## Calculated minimum optical phonon frequency, maximum zone-centre phonon frequency without LO shift and density of crystals that contain hafnium

Each row holds one of 11 crystals that contain hafnium, together with its minimum optical phonon frequency, maximum zone-centre phonon frequency without LO shift and density. The values come from MACE-MPA-0 calculations run in MACE 0.3.16.

```
crystal           min. optical phonon at Γ (cm⁻¹)  max. phonon at Γ, no LO shift (cm⁻¹)  density (g/cm³)
Hf3TaNbMn (R3m)                             -42.6                                   262           12.543
HfMoC2 (P4/mmm)                              76.1                                   587           10.866
Hf2TiVN4 (P2/m)                              70.9                                   513           10.120
Hf2GeO6 (Immm)                             -221.4                                   641            9.374
Hf3NbO8 (P2/m)                              -41.9                                   721            8.258
HfNiGe5 (P4/mmm)                            -71.9                                   175            7.907
HfTi4Nb2N7 (R3m)                             69.5                                   557            7.559
SrHfAl2O6 (Imm2)                           -173.5                                   763            6.514
BaMgZrHfO6 (I-4)                           -139.9                                   768            6.426
Sr2HfTiO6 (Pmm2)                           -159.9                                   776            6.167
CaHfB4C4 (P4/m)                             -46.9                                  1347            5.495
```

A higher density usually comes with a lower maximum zone-centre phonon frequency without LO shift in this table, with some exceptions. Against this tendency, HfMoC2 has a higher density than HfNiGe5 (10.866 g/cm³ against 7.907 g/cm³) but a higher maximum zone-centre phonon frequency without LO shift (587 cm⁻¹ against 175 cm⁻¹). In the phonon table, negative frequencies stand for imaginary ones. An imaginary frequency means the structure is not stable in this form.